Calculations with w2dynamics 1.1.5 on the bands of Quantum ESPRESSO 7.5 at the PBEsol+DMFT level have now been completed for 8 crystals that contain niobium, and the table gives their maximum lasting d-shell moment and maximum instantaneous d-shell moment. All structures come from an earlier relaxation with r2SCAN. DMFT describes the paramagnet at 600 K. The mean atomic mass is not a calculated result but follows from the formula.

```
crystal	structure	mean atomic mass (u)	max. lasting moment of a d shell (μB)	max. instantaneous moment of a d shell (μB)
Ta6Nb	C2/m	168	0.1	1.730
Ta3NbSi2	Fmm2	115	0.1	1.723
TaNbAs2	Imm2	106	0.1	1.727
Nb6AlGa	Pm-3	82	0.2	1.738
NbAl5Pt2	I4/mmm	77	0.2	1.723
LuNbS4	I4_1/a	66	0.0	1.640
Nb2C	Pnnm	66	0.0	1.687
NbAl	Cmmm	60	0.1	1.720
```

As a rule, a larger maximum instantaneous d-shell moment goes along with a larger maximum lasting d-shell moment in this table. Against this trend, Ta6Nb has a larger maximum instantaneous d-shell moment than NbAl5Pt2 (1.730 μB and 1.723 μB), but its maximum lasting d-shell moment of 0.1 μB is smaller than the 0.2 μB of NbAl5Pt2. At 1.738 μB, the maximum instantaneous d-shell moment of Nb6AlGa is the largest in the set, while LuNbS4 comes lowest with 1.640 μB. Although NbAl5Pt2 and NbAl have nearly the same maximum instantaneous d-shell moment (1.723 μB and 1.720 μB), their maximum lasting d-shell moments differ clearly, at 0.2 μB and 0.1 μB.